In the table, 10 crystals that contain gallium are given with their Fermi velocity and formation energy, which were obtained from PBEsol calculations in GPAW 26.7.0.

| crystal | structure | mean Fermi velocity (×10⁵ m/s) | formation energy (eV/atom) |
|---|---|---|---|
| GaCuRu | I4mm | 3.0 | 0.003 |
| GaAuSn | I4mm | 10.7 | -0.079 |
| AlGa | R-3m | 14.2 | 0.019 |
| NbGaNi2 | P4/mmm | 4.5 | -0.344 |
| LiGa2Pt | Heusler | 10.8 | -0.640 |
| ZnGaNi2 | P4/mmm | 5.3 | -0.357 |
| GaInSbP | P3m1 | 3.4 | -0.168 |
| GaInTeSe | P4mm | 8.2 | -0.097 |
| Mn3Ga | Cu3Au type | 2.0 | 0.041 |
| AlGaSbAs | C2/m | 10.9 | -0.011 |

In this table, formation energy and Fermi velocity do not appear to be related in any clear way.